**Young's modulus, formation energy, bulk modulus and band gap across crystals of space group Fmm2, as calculated**

The table below lists the Young's modulus, formation energy, bulk modulus and band gap of 9 crystals of space group Fmm2, all calculated with r2SCAN in the unnamed code.

```
crystal       Young's modulus (GPa)  formation energy (eV/atom)  bulk modulus (GPa)  band gap (eV)
Na3PSe2S2                      32.3                      -0.994                  24            2.0
Zn3CdTe2Se2                    60.5                      -0.666                  53            1.2
ZnCd3Te2Se2                    45.5                      -0.654                  48            1.0
TiZnCu2Se2S2                   59.1                      -0.817                  76            0.6
Si9Ge2Sn                      115.9                       0.153                  79            0.4
Si3Sn                         102.0                       0.208                  72            0.3
SiSn3                          64.1                       0.182                  47            0.0
GaIn3Sb2As2                    69.9                      -0.291                  52            0.0
ZnCu2PbSe2S2                   60.9                      -0.448                  64            0.0
```

Crystals with a higher formation energy tend to have a smaller band gap. Si9Ge2Sn and ZnCu2PbSe2S2 do not fit the pattern. The formation energy of Si9Ge2Sn, 0.153 eV/atom, is higher than that of ZnCu2PbSe2S2, -0.448 eV/atom, but its band gap is larger: 0.4 eV versus 0.0 eV. Among the 5 crystals that contain selenium, the mean band gap is 1.0 eV, compared with 0.2 eV among the others.